Effective hole mass, refractive index and band gap for a set of crystals that contain oxygen

The following table gives the calculated effective hole mass, refractive index and band gap for each of 9 crystals that contain oxygen. All values were obtained with PBEsol in VASP.

\begin{tabular}{lrrrr}
\hline
crystal & structure & hole mass (mₑ) & long-wavelength refractive index & band gap (eV) \\
\hline
Zr2SiSnO8 & Pmmm & 2.19 & 2.2 & 1.62 \\
HfTi3O8 & Amm2 & 1.49 & 2.4 & 2.86 \\
La2ZnO4 & I4/mmm & 0.67 & 2.3 & 0.39 \\
PbTiO3 & P4mm & 0.47 & 2.7 & 1.65 \\
Sr2ZrTiO6 & P4/m & 1.23 & 2.3 & 2.33 \\
BaTi2PbO6 & I4mm & 0.87 & 2.6 & 1.91 \\
ZrSi2O6 & C2 & 3.81 & 1.7 & 5.18 \\
MgTaNbO6 & P4\_2nm & 1.97 & 2.4 & 2.50 \\
SnSiO4 & Pmmm & 1.61 & 2.0 & 1.71 \\
\hline
\end{tabular}

- The highest refractive index in the table belongs to PbTiO3 (2.7), the lowest to ZrSi2O6 (1.7).
- A larger effective hole mass is generally accompanied by a lower refractive index in this table.
- One exception is HfTi3O8. Its effective hole mass of 1.49 mₑ exceeds the 0.67 mₑ of La2ZnO4, while its refractive index, at 2.4, is higher than that of La2ZnO4, at 2.3.
- The tendency also fails for MgTaNbO6 compared with Sr2ZrTiO6. The effective hole mass of MgTaNbO6 is larger, 1.97 mₑ as opposed to 1.23 mₑ, yet MgTaNbO6 has the higher refractive index, 2.4 as against 2.3.
- For the 3 crystals that contain silicon, the mean refractive index amounts to 2.0, compared with 2.5 for the remainder of the table.